Calculated degree of spin polarisation near the Fermi level and formation energy for crystals of space group R3m

The table lists the degree of spin polarisation near the Fermi level and formation energy of 9 crystals of space group R3m, calculated with r2SCAN in VASP.

```
crystal	degree of spin polarisation (%)	formation energy (eV/atom)
FeCo3Ni3	71.52	0.00
Co3NiRu	30.42	0.11
Ni4PdPt2	57.86	0.01
Co3Ni3Ir	66.90	0.06
FeCo3Ni	67.35	-0.01
MnBiO3	100.00	-1.70
Co3Ni3Pd	71.62	0.06
GaInCuO4	94.87	-1.58
Co3Ni3Ru	55.06	0.10
```

At 100.00 %, the degree of spin polarisation near the Fermi level of MnBiO3 is the highest in the table. That of Co3NiRu, at 30.42 %, is the lowest. As a rule, the degree of spin polarisation near the Fermi level is lower where the formation energy is higher, with some exceptions. One exception is Co3Ni3Pd. It has a higher formation energy than FeCo3Ni, 0.06 eV/atom against -0.01 eV/atom, but a higher degree of spin polarisation near the Fermi level, 71.62 % against 67.35 %. Crystals that contain cobalt, 6 in number, average 60.48 % in degree of spin polarisation near the Fermi level. The remaining ones average 84.24 %.